The table below lists the minimum optical phonon frequency, maximum zone-centre phonon frequency without LO shift, density of states near the Fermi level and formation energy of 10 crystals that contain zirconium, as calculated with PBEsol in GPAW 26.7.0.

```json
[
  {"crystal": "Zr2Ni (I4/mcm)", "min. optical phonon at Γ (cm⁻¹)": 125.80, "max. phonon at Γ, no LO shift (cm⁻¹)": 228.5, "DOS within 0.2 eV of the Fermi level (states/eV per atom)": 1.0, "formation energy (eV/atom)": -0.358},
  {"crystal": "ZrTaGe2 (R-3m)", "min. optical phonon at Γ (cm⁻¹)": 129.03, "max. phonon at Γ, no LO shift (cm⁻¹)": 254.8, "DOS within 0.2 eV of the Fermi level (states/eV per atom)": 0.5, "formation energy (eV/atom)": -0.401},
  {"crystal": "ZrWC (P3m1)", "min. optical phonon at Γ (cm⁻¹)": 131.77, "max. phonon at Γ, no LO shift (cm⁻¹)": 629.4, "DOS within 0.2 eV of the Fermi level (states/eV per atom)": 0.6, "formation energy (eV/atom)": -0.399},
  {"crystal": "Zr2ZnPd (P4/mmm)", "min. optical phonon at Γ (cm⁻¹)": 88.57, "max. phonon at Γ, no LO shift (cm⁻¹)": 206.2, "DOS within 0.2 eV of the Fermi level (states/eV per atom)": 0.8, "formation energy (eV/atom)": -0.452},
  {"crystal": "ZrB2 (P6/mmm)", "min. optical phonon at Γ (cm⁻¹)": 463.10, "max. phonon at Γ, no LO shift (cm⁻¹)": 789.7, "DOS within 0.2 eV of the Fermi level (states/eV per atom)": 0.1, "formation energy (eV/atom)": -1.093},
  {"crystal": "ZrV2Si2 (I4/mmm)", "min. optical phonon at Γ (cm⁻¹)": 172.30, "max. phonon at Γ, no LO shift (cm⁻¹)": 511.0, "DOS within 0.2 eV of the Fermi level (states/eV per atom)": 0.5, "formation energy (eV/atom)": -0.669},
  {"crystal": "ZrTi2 (P6/mmm)", "min. optical phonon at Γ (cm⁻¹)": 99.41, "max. phonon at Γ, no LO shift (cm⁻¹)": 190.4, "DOS within 0.2 eV of the Fermi level (states/eV per atom)": 1.1, "formation energy (eV/atom)": 0.025},
  {"crystal": "ZrCrN2 (P4/mmm)", "min. optical phonon at Γ (cm⁻¹)": 158.47, "max. phonon at Γ, no LO shift (cm⁻¹)": 563.0, "DOS within 0.2 eV of the Fermi level (states/eV per atom)": 0.4, "formation energy (eV/atom)": -1.164},
  {"crystal": "LuZrHf2 (P-6m2)", "min. optical phonon at Γ (cm⁻¹)": 54.35, "max. phonon at Γ, no LO shift (cm⁻¹)": 150.3, "DOS within 0.2 eV of the Fermi level (states/eV per atom)": 0.9, "formation energy (eV/atom)": 0.030},
  {"crystal": "ZrTaCN (P4/mmm)", "min. optical phonon at Γ (cm⁻¹)": 180.31, "max. phonon at Γ, no LO shift (cm⁻¹)": 608.7, "DOS within 0.2 eV of the Fermi level (states/eV per atom)": 0.3, "formation energy (eV/atom)": -1.135}
]
```

Of the crystals in the table, ZrB2 has the highest minimum optical phonon frequency, at 463.10 cm⁻¹, and LuZrHf2 the lowest minimum optical phonon frequency, at 54.35 cm⁻¹. Comparing the columns shows that a higher minimum optical phonon frequency mostly accompanies a higher maximum zone-centre phonon frequency without LO shift, even if the pattern has exceptions. A counterexample appears with ZrWC and ZrV2Si2: with 629.4 cm⁻¹ against 511.0 cm⁻¹, ZrWC has the higher maximum zone-centre phonon frequency without LO shift, and still its minimum optical phonon frequency is lower, at 131.77 cm⁻¹ compared with 172.30 cm⁻¹.